This section reports the band gaps of 6 crystals that contain selenium. The values were calculated with SIESTA, using PBE+D3. These calculations start from structures relaxed with a different method, r2SCAN+D3(BJ). The mean atomic mass in the table is not a calculated result but follows from the chemical formula.

```
crystal              band gap (eV)  mean atomic mass (u)
Al8Se5S3 (P3m1)              1.178                  44.2
RbK3Se2Br6Cl6 (R3m)          1.817                  58.5
RbKSeBr3Cl3 (R3m)            1.850                  61.1
Rb3KSe2Br6Cl6 (R3m)          1.890                  63.6
Ga8Se5S3 (P3m1)              1.208                  65.6
In8Se5S3 (P3m1)              0.590                  88.1
```

When the mean atomic mass is compared with the band gap across the table, no systematic trend emerges. A mean band gap of 1.852 eV is obtained for the 3 crystals that contain potassium, compared with 0.992 eV for the others. No steady trend of the band gap is observed on going down the group in Al8Se5S3 1.178 eV, Ga8Se5S3 1.208 eV, In8Se5S3 0.590 eV. The band gaps range from 0.590 eV for In8Se5S3 to 1.890 eV for Rb3KSe2Br6Cl6.